**Calculated mean nearest-neighbour distance and density for crystals of space group C222**

Scope: 14 crystals of space group C222. Quantities: mean nearest-neighbour distance and density. All were calculated with PBE in SIESTA.

| crystal | mean nearest-neighbour distance (Å) | density (g/cm³) |
|---|---|---|
| Ta2NbGe6 | 2.6932 | 9.88 |
| W2MoSi6 | 2.5777 | 8.54 |
| Ta2VSi6 | 2.5394 | 7.58 |
| TiAl8Au3 | 2.7263 | 6.51 |
| ZrHf2TiO8 | 2.0217 | 6.29 |
| ZrHf2TiSe8 | 2.6173 | 6.00 |
| ZrHfTi2O8 | 1.9996 | 5.21 |
| ZrHfGe2Se8 | 2.6119 | 5.07 |
| AlIn4SbAs6 | 2.6280 | 4.89 |
| LaSc3Si4Ge4 | 2.5822 | 4.66 |
| ZrTiV2Si8 | 2.5321 | 4.55 |
| ZrHf2TiS8 | 2.4804 | 4.53 |
| TiAl8Ag3 | 2.7419 | 4.41 |
| Hf2TiO6 | 1.8738 | 4.03 |

The density of Ta2NbGe6 is the highest in the set (9.88 g/cm³). The density of Hf2TiO6 is the lowest (4.03 g/cm³). There is no clear trend between the mean nearest-neighbour distance and the density here. The 8 crystals that contain titanium have a mean density of 5.19 g/cm³. The others average 6.77 g/cm³. Ta2NbGe6 (2.6932 Å) and TiAl8Au3 (2.7263 Å) are close in mean nearest-neighbour distance. Their density values, 9.88 g/cm³ and 6.51 g/cm³, are well apart.